Calculated surface energy, mean nearest-neighbour distance and band gap of films with (110) faces

Below, 8 films with (110) faces are listed together with their surface energy, mean nearest-neighbour distance and band gap, which were obtained from r2SCAN+rVV10 calculations in the unnamed code.

| crystal | crystal structure | film | surface energy (J/m²) | mean nearest-neighbour distance (Å) | band gap (eV) |
|---|---|---|---|---|---|
| HfO2(110) | P4_2/mnm | 6.9 Å | 1.2 | 1.9847 | 4.5 |
| BeNi(110) | CsCl type | 5.5 Å | 2.8 | 2.2105 | 0.0 |
| AlN(110) | zinc blende | 4.6 Å | 2.8 | 1.8154 | 2.0 |
| ScN(110) | zinc blende | 6.8 Å | 1.9 | 2.0340 | 1.8 |
| PbS(110) | rock salt | 6.3 Å | 0.8 | 2.8928 | 0.0 |
| TiFe2Si(110) | Heusler | 8.0 Å | 3.3 | 2.3916 | 0.0 |
| ScInN2(110) | P4/mmm | 11.4 Å | 1.3 | 2.2388 | 0.4 |
| AlWO4(110) | C2/m | 14.5 Å | 1.9 | 1.8667 | 1.1 |

In this set, the band gap and the surface energy appear to be unrelated. The highest surface energy in the table is found for TiFe2Si(110) (3.3 J/m²), the lowest for PbS(110) (0.8 J/m²).